Density of states near the Fermi level, maximum atomic spin moment and degree of spin polarisation near the Fermi level across crystals that contain tellurium

We calculated the density of states near the Fermi level, maximum atomic spin moment and degree of spin polarisation near the Fermi level for 8 crystals that contain tellurium, using vdW-DF-cx in SIESTA 5.4.2, and collected the results in the table that follows. The geometries used here come from an earlier relaxation with PBE+D3(BJ). Keep in mind that the mean atomic mass is fixed by the formula and isn't calculated.

```
crystal     structure  DOS within 0.2 eV of the Fermi level (states/eV per atom)  max. spin moment of an atom (μB)  degree of spin polarisation (%)  mean atomic mass (u)
Mo2PTe2          R-3m                                                        1.0                             0.153                               17                    96
CrWGe2Te6          R3                                                        0.8                             3.250                                4                   115
VReTeS3          P3m1                                                        0.7                             0.596                               25                    77
VTe2        CdI2 type                                                        0.7                             0.842                                6                   102
V2TeSeS2         P3m1                                                        0.6                             0.856                                9                    62
HfVTe4           P2/m                                                        0.5                             1.605                               61                   123
VPt2Te2Se4      P-3m1                                                        0.5                             1.684                               70                   112
VPtTe2Se2          Cm                                                        0.5                             1.118                               40                   110
```

Looking across the table, a larger maximum atomic spin moment tends to come with a higher mean atomic mass. An exception is V2TeSeS2: its maximum atomic spin moment is larger than that of Mo2PTe2 (0.856 μB against 0.153 μB), yet its mean atomic mass is lower (62 u against 96 u). If you run down the column, CrWGe2Te6 has the largest maximum atomic spin moment at 3.250 μB, and Mo2PTe2 has the smallest at 0.153 μB.